## Calculated lattice parameter a and band gap of crystals of space group R3

The values in the table were not taken from experiment but calculated with rVV10 in the unnamed plane-wave code: they gave the lattice parameter a and band gap of 13 crystals of space group R3.

| crystal | a (Å) | band gap (eV) |
|---|---|---|
| TiCrI6 | 7.00 | 0.00 |
| Pt3TeSe5 | 6.72 | 0.00 |
| Zn2SiGeSe6 | 6.50 | 0.00 |
| Ti2PbBiO6 | 5.22 | 0.00 |
| Hf3Te5Se | 6.88 | 0.00 |
| Sn3Te5Se | 7.61 | 0.00 |
| Mn2SbPSe6 | 6.56 | 0.00 |
| Co3IrSi4 | 6.43 | 0.00 |
| TiFeI6 | 7.00 | 0.18 |
| GaAsP2Te6 | 7.23 | 0.27 |
| MnCl3 | 6.11 | 0.29 |
| Zr3Se5S | 6.58 | 0.33 |
| Cr2SiGeTe6 | 6.94 | 0.36 |

Of all entries, Sn3Te5Se had the largest lattice parameter a (7.61 Å) and Ti2PbBiO6 the smallest lattice parameter a (5.22 Å). Knowing the band gap of a crystal in this set did not tell us much about its lattice parameter a. Averaged over the 5 crystals that contain tellurium, the lattice parameter a was 7.08 Å. The remaining crystals averaged 6.42 Å.